The table brings together 17 crystals that contain silicon and their volume per atom and elastic constant C33, every figure the result of a calculation with PET-OMat-S, run in UPET.

| crystal | volume per atom (Å³) | C33 (GPa) |
|---|---|---|
| SiC3 (P-4m2) | 8.100 | 649.13 |
| Co5Ni2SiGe3 (P-6m2) | 12.070 | 275.32 |
| TaSi2SnC2 (P3m1) | 14.427 | 408.28 |
| Si2PbC3 (I-4m2) | 12.805 | 265.49 |
| AlW6SiC4 (P-6m2) | 12.316 | 363.17 |
| ZrWSiN (R3m) | 14.467 | 224.23 |
| LiFe3Co3SiGe3 (R3m) | 12.319 | 296.10 |
| NbCrSiC (R3m) | 12.658 | 267.85 |
| NbSiC2 (R3m) | 12.471 | 381.15 |
| YCoIrSi2 (I-4m2) | 15.717 | 265.78 |
| Si5Ge5C2 (P3m1) | 18.356 | 210.86 |
| VSi3C4 (P3m1) | 10.784 | 435.17 |
| W2SiN (P4/mmm) | 13.198 | 474.14 |
| ZrWSi2 (P-6m2) | 17.503 | 191.29 |
| Ti2Si3C5 (R3m) | 11.593 | 349.35 |
| SiSe2 (I-42d) | 27.818 | 30.77 |
| PdPtSi4 (R-3m) | 15.510 | 171.62 |

The elastic constant C33 spans the range from 30.77 GPa for SiSe2 to 649.13 GPa for SiC3. As a loose trend, the elastic constant C33 is lower in those crystals whose volume per atom is larger. One pair that breaks the pattern is W2SiN and Co5Ni2SiGe3. Although W2SiN has a larger volume per atom (13.198 Å³, compared with 12.070 Å³ for Co5Ni2SiGe3), its elastic constant C33 is higher (474.14 GPa, compared with 275.32 GPa). If the table is split in two, the 9 crystals that contain carbon average 370.05 GPa in elastic constant C33, while the remaining ones average 241.16 GPa.